# Calculated volume per atom and density of crystals of three elements

Calculations with MACE-MPA-0 in MACE 0.3.16 gave the volume per atom and density shown here. The table contains 8 crystals of three elements. The mean atomic mass follows directly from the formula of each crystal.

```
crystal            volume per atom (Å³)  mean atomic mass (u)  density (g/cm³)
YPt2Si2 (P4/nmm)                  17.44                107.05           10.195
TaSnC2 (P-4m2)                    15.65                 80.92            8.588
Ti7CoCu8 (Pmm2)                   14.06                 56.40            6.659
TaSi2C3 (P3m1)                    11.85                 45.53            6.380
In2AsP (P4/mmm)                   22.22                 83.88            6.269
Ge2SnTe3 (P4/mmm)                 28.97                107.80            6.178
HfSi3O8 (Pmmm)                     9.22                 32.56            5.865
InBiH6 (Fm-3m)                    16.36                 41.23            4.184
```

Ge2SnTe3 has the largest volume per atom, with 28.97 Å³. HfSi3O8 has the smallest, with 9.22 Å³. The mean atomic mass mostly rises with the volume per atom. Crystals with a larger volume per atom usually show a higher mean atomic mass. InBiH6 and Ti7CoCu8 form an exception. The volume per atom of InBiH6 is 16.36 Å³, against 14.06 Å³ for Ti7CoCu8. The mean atomic mass of InBiH6 is 41.23 u, which is lower than the 56.40 u of Ti7CoCu8. For the 3 crystals that contain silicon, the volume per atom averages 12.84 Å³. For all others it averages 19.45 Å³.